**Films that contain beryllium: mean nearest-neighbour distance, density of states near the Fermi level and surface energy**

The table lists the mean nearest-neighbour distance, density of states near the Fermi level and surface energy of 9 films that contain beryllium. All values were calculated with PBEsol in VASP.

```json
[
  {"crystal": "Be2B(111)", "crystal structure": "antifluorite", "film": "7.9 Å", "mean nearest-neighbour distance (Å)": 1.92, "DOS within 0.2 eV of the Fermi level (states/eV per atom)": 0.2, "surface energy (J/m²)": 1.93},
  {"crystal": "VBe2(10-10)", "crystal structure": "P6_3/mmc", "film": "3.8 Å", "mean nearest-neighbour distance (Å)": 2.13, "DOS within 0.2 eV of the Fermi level (states/eV per atom)": 0.8, "surface energy (J/m²)": 3.00},
  {"crystal": "BeCo(110)", "crystal structure": "CsCl type", "film": "7.3 Å", "mean nearest-neighbour distance (Å)": 2.21, "DOS within 0.2 eV of the Fermi level (states/eV per atom)": 1.0, "surface energy (J/m²)": 3.07},
  {"crystal": "BeNi(110)", "crystal structure": "CsCl type", "film": "7.3 Å", "mean nearest-neighbour distance (Å)": 2.22, "DOS within 0.2 eV of the Fermi level (states/eV per atom)": 0.5, "surface energy (J/m²)": 2.63},
  {"crystal": "HfBe2(11-20)", "crystal structure": "P6/mmm", "film": "9.4 Å", "mean nearest-neighbour distance (Å)": 2.31, "DOS within 0.2 eV of the Fermi level (states/eV per atom)": 1.0, "surface energy (J/m²)": 2.76},
  {"crystal": "BeAu(001)", "crystal structure": "P2_13", "film": "7.0 Å", "mean nearest-neighbour distance (Å)": 2.36, "DOS within 0.2 eV of the Fermi level (states/eV per atom)": 0.3, "surface energy (J/m²)": 1.35},
  {"crystal": "BeAuSb(100)", "crystal structure": "P6_3mc", "film": "6.5 Å", "mean nearest-neighbour distance (Å)": 2.40, "DOS within 0.2 eV of the Fermi level (states/eV per atom)": 0.3, "surface energy (J/m²)": 0.52},
  {"crystal": "BeOs2Si(110)", "crystal structure": "Heusler", "film": "4.1 Å", "mean nearest-neighbour distance (Å)": 2.44, "DOS within 0.2 eV of the Fermi level (states/eV per atom)": 1.2, "surface energy (J/m²)": 2.91},
  {"crystal": "Ta2Be(101)", "crystal structure": "I4/mcm", "film": "7.5 Å", "mean nearest-neighbour distance (Å)": 2.44, "DOS within 0.2 eV of the Fermi level (states/eV per atom)": 1.0, "surface energy (J/m²)": 3.11}
]
```

The density of states near the Fermi level of BeOs2Si(110) is the highest in this set, at 1.2 states/eV per atom. At the other end, Be2B(111) has a density of states near the Fermi level of 0.2 states/eV per atom. Crystals with a higher density of states near the Fermi level tend to have a higher surface energy. The trend is not strict.

An example against the trend is HfBe2(11-20). Its density of states near the Fermi level of 1.0 states/eV per atom exceeds the 0.8 states/eV per atom of VBe2(10-10). Its surface energy of 2.76 J/m² is nonetheless lower than that of VBe2(10-10), which is 3.00 J/m². BeOs2Si(110) and BeCo(110) form another exception. The density of states near the Fermi level of BeOs2Si(110) (1.2 states/eV per atom) is higher than that of BeCo(110) (1.0 states/eV per atom). The surface energy of BeOs2Si(110) (2.91 J/m²) is, however, lower than that of BeCo(110) (3.07 J/m²).